**Defect formation energy, maximum shift of a host atom and outward shift of the neighbours of point defects in crystals that contain aluminium**

The rows hold 20 point defects in crystals that contain aluminium. Their defect formation energy, maximum shift of a host atom and outward shift of the neighbours are calculated values, obtained with r2SCAN in VASP 6.6.1.

| crystal | crystal structure | defect | defect formation energy (eV) | max. shift of a host atom (Å) | mean outward shift of neighbours (Å) |
|---|---|---|---|---|---|
| TiAlRu2 | Heusler | Ru vacancy, cell of 31 atoms | 2.49 | 0.0 | -0.01 |
| Al2CoRh | P4/mmm | Rh-on-Co antisite, cell of 32 atoms | -1.11 | 0.0 | 0.04 |
| YAlO3 | Imma | O vacancy (5-fold site), cell of 39 atoms | 7.12 | 0.1 | 0.00 |
| LuAl2 | cubic Laves | Al vacancy, cell of 23 atoms | 2.22 | 0.1 | -0.05 |
| NbAlRu2 | Heusler | Nb-on-Ru antisite, cell of 32 atoms | 2.61 | 0.1 | 0.04 |
| TiTaAl6 | P4/mmm | Al vacancy (next to 8 Al and 4 Ta), cell of 31 atoms | 2.44 | 0.1 | -0.03 |
| Al4Sb2AsP | Pm | As-on-P antisite, cell of 32 atoms | 0.02 | 0.1 | 0.06 |
| Zr2AlC | P6_3/mmc | C vacancy, cell of 31 atoms | 3.22 | 0.1 | 0.07 |
| Sr3AlO | Pm-3m | Al vacancy, cell of 39 atoms | 0.78 | 0.1 | 0.08 |
| Al6Sb3AsP2 | Pmm2 | Al vacancy (site 1 of 6), cell of 23 atoms | 4.67 | 0.1 | 0.07 |
| TaNbAl12Mo2 | Pmmm | Al vacancy (site 3 of 6), cell of 31 atoms | 1.20 | 0.1 | -0.05 |
| ZrHfAl4C5 | R3m | Hf-on-Al antisite (site 2 of 4), cell of 33 atoms | -0.53 | 0.1 | 0.09 |
| Al4Sb3As | I-42m | Sb-on-As antisite, cell of 32 atoms | 0.73 | 0.1 | 0.15 |
| Al2In4SbAs5 | Cm | Sb-on-As antisite (site 4 of 5), cell of 36 atoms | 0.65 | 0.2 | 0.13 |
| Al3B5N8 | Cm | B-on-Al antisite (site 2 of 3), cell of 32 atoms | 0.13 | 0.2 | -0.15 |
| Al3Sn | I4/mmm | Al vacancy (site 2 of 2), cell of 31 atoms | -0.10 | 0.2 | -0.04 |
| AlIn5N6 | P3m1 | Al-on-In antisite (site 4 of 5), cell of 36 atoms | -2.90 | 0.2 | -0.22 |
| AlGaIn2O6 | Cm | O vacancy (next to 1 Al and 2 Ga), cell of 29 atoms | 4.73 | 0.3 | -0.05 |
| ScAlO3 | R32 | Al vacancy, cell of 39 atoms | 12.65 | 0.3 | 0.24 |
| AlIn5As6 | P3m1 | As vacancy (site 3 of 6), cell of 35 atoms | 3.88 | 0.8 | -0.11 |

The outward shift of the neighbours ranges from -0.22 Å for the Al-on-In antisite in AlIn5N6 to 0.24 Å for the Al vacancy in ScAlO3. No clear link between outward shift of the neighbours and maximum shift of a host atom appears here. The crystals that contain antimony, 4 of them, have a mean outward shift of the neighbours of 0.10 Å. For those that do not, it is -0.01 Å.

The energies are for neutral defects, with atoms exchanged with the pure elements.